The table below holds the maximum gap near the Fermi level and maximum atomic spin moment of 9 indium-doped crystals, obtained from LDA calculations performed in CP2K. The structures used here were obtained from an earlier relaxation with PBEsol.

| crystal | crystal structure | defect | max. gap near the Fermi level (eV) | max. spin moment of an atom (μB) |
|---|---|---|---|---|
| Si3Ge3N8 | C2 | In-doped, cell of 28 atoms | 2.295 | 0.2 |
| Si2SnO6 | C2 | In-doped, cell of 36 atoms | 3.154 | 0.2 |
| Ge2SiN4 | P1 | In-doped, cell of 28 atoms | 2.669 | 0.2 |
| MgSe2O5 | Pbcn | In-doped, cell of 32 atoms | 2.453 | 0.3 |
| ZnSe | zinc blende | In-doped, cell of 32 atoms | 0.833 | 0.3 |
| La2Ti2O7 | Cmc2_1 | In-doped, cell of 44 atoms | 2.453 | 0.5 |
| SnPbF4 | C222_1 | In-doped, cell of 24 atoms | 1.374 | 0.7 |
| SnF2 | P4_12_12 | In-doped, cell of 24 atoms | 1.636 | 0.8 |
| MnGeO3 | R-3 | In-doped, cell of 40 atoms | 0.737 | 4.7 |

- In most cases, the maximum atomic spin moment is smaller where the maximum gap near the Fermi level is larger.
- Compared with In-doped ZnSe, In-doped SnF2 has a larger maximum gap near the Fermi level, 1.636 eV against 0.833 eV, and nevertheless a larger maximum atomic spin moment, 0.8 μB against 0.3 μB.
- A mean maximum gap near the Fermi level of 2.706 eV is found for the 3 crystals that contain silicon, against 1.581 eV for all others.
- Among these crystals, the maximum gap near the Fermi level of In-doped Si2SnO6 is largest, at 3.154 eV. That of In-doped MnGeO3 is smallest, at 0.737 eV.